This table gives calculated values of the electron affinity and band gap for 7 films with (10-11) faces. The calculations used PBE as implemented in VASP 6.6.1.

```
crystal         crystal structure              film  electron affinity (eV)  band gap (eV)
Sb(10-11)                    R-3m             3.6 Å                   4.608            0.3
Ge(10-11)                P6_3/mmc  17.1 Å, H-capped                   3.968            0.3
Si(10-11)                     R-3  10.5 Å, H-capped                   3.908            0.5
MgAl2C2(10-11)              P-3m1             7.9 Å                   2.162            1.4
C(10-11)                 P6_3/mmc   6.8 Å, H-capped                   0.840            2.7
Li6TeO6(10-11)                R-3            10.0 Å                   2.241            2.7
NaNbO3(10-11)                 R-3            13.4 Å                   2.670            3.8
```

The electron affinity and the band gap broadly move in opposite directions: where the electron affinity is larger, the band gap is mostly smaller. One counterexample is NaNbO3(10-11), whose electron affinity of 2.670 eV is larger than that of MgAl2C2(10-11) (2.162 eV), although its band gap, 3.8 eV, is larger than the 1.4 eV of MgAl2C2(10-11).